Crystals that contain phosphorus, calculated minimum optical phonon frequency and longitudinal speed of sound

Calculations with PET-OMat-S in UPET gave the minimum optical phonon frequency and longitudinal speed of sound shown here. The set covers 12 crystals that contain phosphorus.

| crystal | min. optical phonon at Γ (cm⁻¹) | longitudinal speed of sound (km/s) |
|---|---|---|
| MnRhB2P2 (Pm) | 157 | 7.14 |
| AgPN2 (I-42d) | 93 | 6.79 |
| MnFeP (P-62m) | 159 | 6.73 |
| TaNbMo2P4 (Pmm2) | 81 | 6.67 |
| TaNb3As2P2 (Pmm2) | 74 | 6.08 |
| NbWAs2P2 (Cm) | 136 | 5.68 |
| In3BP4 (P-43m) | 73 | 5.28 |
| InBSbP (R3m) | 72 | 4.89 |
| Ga2InSbP2 (Imm2) | 53 | 4.50 |
| LiLaCdP2 (Pmmm) | 50 | 4.38 |
| Sn3P4 (P6_3/m) | -114 | 3.80 |
| K4CdAsP (R3m) | 41 | 3.29 |

The minimum optical phonon frequency is highest for MnFeP and lowest for Sn3P4. The two values are 159 cm⁻¹ and -114 cm⁻¹. A higher minimum optical phonon frequency usually goes with a higher longitudinal speed of sound in this table. NbWAs2P2 goes against this. Its minimum optical phonon frequency is higher than that of TaNbMo2P4 (136 cm⁻¹ against 81 cm⁻¹). Yet its longitudinal speed of sound is lower (5.68 km/s against 6.67 km/s). The minus sign on a frequency marks it as imaginary. One imaginary frequency is enough to show that the structure is unstable in this form. Some of these crystals exist only on paper. Whether all of them can be made is not shown by calculations like these.